The band gaps shown here for 8 crystals that contain silicon come from PBE calculations run in CP2K. The structures used here come from an earlier relaxation with LDA. The mean atomic mass isn't a calculated result. It follows directly from the formula.

| crystal | mean atomic mass (u) | band gap (eV) |
|---|---|---|
| Ta5Si3 (I4/mcm) | 123.63 | 0.000 |
| SiGeSn2Te8 (P-42m) | 113.24 | 0.000 |
| SiGeSn2Se8 (Cmm2) | 80.83 | 0.000 |
| Si12Sn3C (I-4m2) | 44.07 | 0.000 |
| HfSi2N4 (R3m) | 41.53 | 2.498 |
| Si2SnO6 (C2) | 30.10 | 3.581 |
| Si3SnO8 (P3m1) | 27.58 | 3.256 |
| TiSi3O8 (R3m) | 21.68 | 4.314 |

In most cases, the crystals with a higher mean atomic mass show a smaller band gap. Compare Si2SnO6 with Si3SnO8. Although the mean atomic mass of Si2SnO6 is higher (30.10 u against 27.58 u), its band gap is larger, at 3.581 eV against 3.256 eV. On average, the band gap is 3.717 eV for the 3 crystals that contain oxygen and 0.500 eV for the rest.

Band gaps from PBE tend to be smaller than those found by measurement.